### Calculated minimum direct gap, density and volume per atom for crystals that contain silicon

This table covers minimum direct gap, density and volume per atom for 14 crystals that contain silicon. The numbers come from calculations. They were run in SIESTA with optB88-vdW. The mean atomic mass is known from the formula alone. The calculations do not produce it.

| crystal | structure | minimum direct gap (eV) | mean atomic mass (u) | density (g/cm³) | volume per atom (Å³) |
|---|---|---|---|---|---|
| SiO2 | P6_222 | 5.84 | 20 | 2.37 | 14.01 |
| SiO2 | rutile | 4.93 | 20 | 4.11 | 8.10 |
| TiSi2O6 | C222 | 4.25 | 22 | 2.33 | 15.87 |
| Ca2SiGeN4 | I-4 | 3.57 | 30 | 3.83 | 12.84 |
| Si2GeN4 | Pm | 3.51 | 26 | 3.83 | 11.44 |
| Mg2SiGeN4 | I-4 | 3.40 | 26 | 3.69 | 11.54 |
| SiS2 | Ibam | 2.73 | 31 | 2.11 | 24.13 |
| SiS2 | Cc | 2.53 | 31 | 2.21 | 23.09 |
| Si3Ge3N8 | Imm2 | 1.91 | 30 | 5.16 | 9.53 |
| Zn2SiSnO6 | R3 | 1.73 | 37 | 6.04 | 10.27 |
| SiPbN2 | P3m1 | 1.23 | 66 | 6.98 | 15.66 |
| SiPbC2 | R3m | 0.71 | 65 | 7.31 | 14.73 |
| OsSi | P2_13 | 0.51 | 109 | 12.86 | 14.10 |
| SiSn | zinc blende | 0.15 | 73 | 4.27 | 28.56 |

Among these crystals, SiO2 (P6_222) has the largest minimum direct gap. SiSn has the smallest one. Compare the minimum direct gap with the mean atomic mass. Crystals with a larger minimum direct gap mostly have a lower mean atomic mass. This is a tendency, not a rule. An exception is Ca2SiGeN4 compared with Mg2SiGeN4. Its minimum direct gap is larger: 3.57 eV versus 3.40 eV. Its mean atomic mass is higher: 30 u versus 26 u. Consider the crystals that contain oxygen. There are 4 of them. On average their minimum direct gap is 4.19 eV, against 2.02 eV for the others.